Crystals of space group R32 that contain oxygen: effective electron mass, formation energy and band gap

Unnamed-code calculations with PBEsol supplied the effective electron mass, formation energy and band gap of the 11 crystals of space group R32 that contain oxygen tabulated below. As a rule, band gaps from PBEsol fall below the measured ones. Whether each of these crystals can actually be made is not shown by such calculations. Some of them exist only on paper.

```
crystal    electron mass (mₑ)  formation energy (eV/atom)  band gap (eV)
AlGaO3                  0.315                     -2.5016            4.0
LaSc2BiO6               0.477                     -2.9706            1.9
LaYAl2O6                1.269                     -3.3847            4.5
BaSc2B2O7               0.628                     -3.0017            4.3
GaBiO3                  0.446                     -1.4145            1.4
LaAl2BO6                0.448                     -2.6556            3.0
LiTa2CuO6               0.614                     -2.3999            0.9
SrHfAl2O6               0.646                     -3.0821            3.8
LaIn2BiO6               0.643                     -1.9234            2.0
NaLiBi2O6               0.576                     -1.1745            0.6
BaZrAl2O6               1.305                     -2.9785            3.1
```

The band gap and the formation energy mostly move in opposite directions in this table. AlGaO3 runs against this tendency: its band gap of 4.0 eV is larger than that of LaSc2BiO6 (1.9 eV), yet its formation energy, -2.5016 eV/atom, is higher than the -2.9706 eV/atom of LaSc2BiO6. A mean formation energy of -1.8708 eV/atom holds for the 4 crystals that contain bismuth. For the remaining crystals it is -2.8577 eV/atom. In this set the formation energy is highest for NaLiBi2O6 (-1.1745 eV/atom) and lowest for LaYAl2O6 (-3.3847 eV/atom).